**Volume per atom, density of states near the Fermi level and formation energy of crystals that contain nitrogen**

Each row is one of 7 crystals that contain nitrogen, with its calculated volume per atom, density of states near the Fermi level and formation energy. The method was PBEsol, and the program was the unnamed code.

```
crystal    structure  volume per atom (Å³)  DOS within 0.2 eV of the Fermi level (states/eV per atom)  formation energy (eV/atom)
Al4PN3          P3m1                12.480                                                        0.1                       -1.01
In4PN3          P3m1                17.611                                                        0.1                        0.07
B4PN3           P3m1                 7.128                                                        0.1                       -0.70
Ga3BP2N2          Pm                14.072                                                        0.2                       -0.26
Ga3BSb2N2         Pm                16.512                                                        0.2                       -0.14
ZrWMoN3         Imm2                11.049                                                        0.5                       -0.63
WMoN2          P-6m2                 9.999                                                        0.5                       -0.41
```

Where the volume per atom is larger, the formation energy is mostly higher too. Al4PN3 breaks the tendency. With 12.480 Å³, its volume per atom is larger than the 9.999 Å³ of WMoN2. Its formation energy of -1.01 eV/atom is lower than the -0.41 eV/atom of WMoN2. The largest volume per atom belongs to In4PN3 (17.611 Å³), and the smallest volume per atom to B4PN3 (7.128 Å³).